Table of minimum direct gap, mean nearest-neighbour distance and density: crystals that contain oxygen

The table gives minimum direct gap, mean nearest-neighbour distance and density for 6 crystals that contain oxygen, calculated with MS2 in VASP 6.6.1.

| crystal | structure | minimum direct gap (eV) | mean nearest-neighbour distance (Å) | density (g/cm³) |
|---|---|---|---|---|
| Ba2LaTaO6 | Pmm2 | 3.624 | 2.136 | 6.4 |
| Sr2NbAlO6 | Fm-3m | 3.088 | 2.087 | 5.4 |
| BaCaZr2O6 | I-42m | 4.037 | 2.201 | 5.4 |
| CaO | rock salt | 4.417 | 2.409 | 3.3 |
| TiSiN2O | Cc | 2.750 | 1.706 | 2.8 |
| KO | P4_2/mnm | 2.482 | 2.070 | 2.2 |

The smallest mean nearest-neighbour distance is that of TiSiN2O, 1.706 Å. The largest is that of CaO, 2.409 Å. A larger mean nearest-neighbour distance tends to go with a larger minimum direct gap, though not in every case. Not every pair follows the tendency. KO has a larger mean nearest-neighbour distance than TiSiN2O (2.070 Å and 1.706 Å), but its minimum direct gap is smaller (2.482 eV and 2.750 eV).